### The band gaps of crystals that contain aluminium

Calculations with CP2K at the LDA level furnish the band gaps of the 11 crystals that contain aluminium collected in the following table. The crystal structures had previously been relaxed with PBEsol. The mean atomic mass depends only on the formula and is therefore not a calculated quantity.

```
crystal	band gap (eV)	mean atomic mass (u)
ScAl2N3 (Cm)	3.41	23.5
TiAlN2 (P3m1)	0.00	25.7
TiAl (P-6m2)	0.00	37.4
MnAlGe (P4/nmm)	0.00	51.5
Cr4AlSnC2 (P-6m2)	0.00	47.2
AlBN2 (Pmc2_1)	4.02	16.5
AlGaIn2N4 (P3m1)	0.52	47.8
YAl2Ge2 (P-3m1)	0.00	57.6
AlInCu2O4 (P-3m1)	0.64	41.6
GaAlN2 (P4/nmm)	1.73	31.2
AlGa2N3 (P3m1)	2.36	34.7
```

Averaged over the 6 crystals that contain nitrogen, the band gap is 2.01 eV, compared with 0.13 eV for the others. In most cases, the crystal with the larger band gap of a given pair is the one with the lower mean atomic mass. Compare AlInCu2O4 with TiAlN2. With 0.64 eV against 0.00 eV, AlInCu2O4 has a larger band gap, yet its mean atomic mass of 41.6 u is higher than the 25.7 u of TiAlN2.